### Crystals with the half-Heusler structure: entropy at 298 K and Poisson's ratio

The data set covers 9 crystals with the half-Heusler structure. For each crystal it gives entropy at 298 K and Poisson's ratio, calculated with PET-OMAD-S using UPET 0.3.1.

```
crystal,entropy at 298 K (J/(K·mol of atoms)),Poisson's ratio
ScNiBi,34,0.2432
MgNiBi,36,0.2617
LuNiSb,37,0.2834
ScAgSn,37,0.3115
ZrPdSn,35,0.3188
ZrPdSi,29,0.3298
ZrPdGe,33,0.3439
YZnPb,47,0.3961
AlCuAg,36,0.4551
```

The entropy at 298 K ranges from 29 J/(K·mol of atoms) for ZrPdSi to 47 J/(K·mol of atoms) for YZnPb. In this table, entropy at 298 K and Poisson's ratio show no clear relation.